**Calculated outward shift of the neighbours and maximum shift of a host atom for point defects in crystals that contain silicon**

Each row is one of 11 point defects in crystals that contain silicon, with its calculated outward shift of the neighbours and maximum shift of a host atom. The method was GFN1-xTB, and the program was tblite.

| crystal | crystal structure | defect | mean outward shift of neighbours (Å) | max. shift of a host atom (Å) |
|---|---|---|---|---|
| Si4Ge3Sn3 | R3m | Si-on-Ge antisite (next to 1 Ge and 3 Si), cell of 30 atoms | -0.047 | 0.055 |
| Si2GeSnC4 | Pm | Ge-on-Sn antisite, cell of 32 atoms | -0.114 | 0.136 |
| Si3Ge4Sn3 | R3m | Ge-on-Sn antisite (next to 1 Ge and 3 Si), cell of 30 atoms | -0.154 | 0.157 |
| Si2GeSn | R3m | Ge-on-Sn antisite, cell of 28 atoms | -0.156 | 0.165 |
| SiGe2Sn | P3m1 | Sn-on-Ge antisite (site 1 of 6), cell of 36 atoms | 0.155 | 0.168 |
| Si3Sn | P-4m2 | Si-on-Sn antisite, cell of 32 atoms | -0.201 | 0.202 |
| Si4SnC5 | P3m1 | C vacancy (site 2 of 5), cell of 29 atoms | -0.195 | 0.204 |
| Si3Ge4Sn | Cm | Sn vacancy, cell of 31 atoms | -0.289 | 0.358 |
| SiGeSn | P3m1 | Sn-on-Si antisite (next to 4 Sn), cell of 24 atoms | 0.179 | 0.361 |
| Si5Ge2Sn | R3m | Sn-on-Si antisite (site 1 of 5), cell of 32 atoms | 0.182 | 0.500 |
| Si5Sn3 | Amm2 | Si vacancy (site 1 of 4), cell of 31 atoms | -0.529 | 0.688 |

In this table the outward shift of the neighbours neither rises nor falls with the maximum shift of a host atom in any clear way. The outward shift of the neighbours of the Sn-on-Si antisite in Si5Ge2Sn is the largest here, at 0.182 Å. That of the Si vacancy in Si5Sn3 is the smallest, at -0.529 Å. The 8 crystals that contain germanium have a mean outward shift of the neighbours of -0.030 Å. The others average -0.308 Å. The Sn vacancy in Si3Ge4Sn and the Sn-on-Si antisite in SiGeSn have nearly the same maximum shift of a host atom, 0.358 Å and 0.361 Å. Their outward shift of the neighbours differs clearly, -0.289 Å against 0.179 Å.